Survey of distance to the site's neighbours and change in volume per atom across point defects in crystals that contain carbon

For 13 point defects in crystals that contain carbon, the distance to the site's neighbours and change in volume per atom were calculated with CHGNet 0.3.0 using the chgnet package, and the results are collected in the table below.

| crystal | crystal structure | defect | mean distance to neighbours (Å) | change in volume (%) |
|---|---|---|---|---|
| ZrTiC2 | R-3m | 14.3% W | 2.21 | 0.186 |
| HfSiC2 | P3m1 | 16.7% P | 2.37 | 9.630 |
| Zr2Hf2C3N | C2/m | 25% Nb, +0.8% biaxial strain in the (10-10) plane | 2.29 | -1.139 |
| SiC | P6_3mc | 4.17% P | 1.84 | -0.179 |
| B4C | R-3m | Ga-doped, cell of 60 atoms | 1.89 | 1.153 |
| MoSiC2 | P6_3mc | 25% P | 2.23 | 13.454 |
| LaRh2B2C | I4/mmm | Ba-doped, cell of 30 atoms | 2.89 | 1.021 |
| WC | WC type | 12.5% Mo | 2.22 | -0.357 |
| SnC | wurtzite | Ga-doped, −0.75% biaxial strain in the (0001) plane, cell of 36 atoms | 2.10 | -0.795 |
| LuNi2B2C | I4/mmm | 25% Al | 2.23 | 3.582 |
| Nb4CN3 | Cmmm | 8.33% B | 2.29 | 0.591 |
| WSiC2 | R3m | In-doped, cell of 28 atoms | 2.17 | 3.482 |
| Ti6P5C | P2/m | 10% O | 2.30 | -3.023 |

At 13.454 %, the change in volume per atom of MoSiC2 with 25% P exceeds that of every other entry, and at -3.023 %, the change in volume per atom of Ti6P5C with 10% O is below all the rest. There is no evident trend linking the change in volume per atom to the distance to the site's neighbours across these entries. Comparing MoSiC2 with 25% P with WC with 12.5% Mo shows that similar distances to the site's neighbours (2.23 Å, 2.22 Å) can coexist with quite different changes in volume per atom (13.454 %, -0.357 %).